## Point defects in crystals that contain silicon, calculated maximum gap near the Fermi level and maximum atomic spin moment

The maximum gap near the Fermi level and maximum atomic spin moment below were calculated for 7 point defects in crystals that contain silicon with LDA, using Quantum ESPRESSO 7.5. The geometries come from an earlier relaxation with PBEsol.

```
crystal    crystal structure                                      defect  max. gap near the Fermi level (eV)  max. spin moment of an atom (μB)
Si3N4                  I-43d                 N vacancy, cell of 27 atoms                                1.87                               0.0
Si5GeN8                  I-4  Si vacancy (site 2 of 2), cell of 27 atoms                                2.63                               0.4
ZrTiSi2O8                 Pm                                     12.5% N                                2.65                               0.5
SiC              zinc blende                 C vacancy, cell of 53 atoms                                1.42                               0.0
SiO2                  P3_221                                     16.7% N                                4.22                               0.5
SiSn3C4                P-43m                Si vacancy, cell of 31 atoms                                1.34                               0.0
Si3Ge3N8                  Cc                   C-doped, cell of 28 atoms                                2.40                               0.4
```

The maximum gap near the Fermi level is largest for SiO2 with 16.7% N, at 4.22 eV, and smallest for the Si vacancy in SiSn3C4, at 1.34 eV. A larger maximum gap near the Fermi level tends to go with a larger maximum atomic spin moment.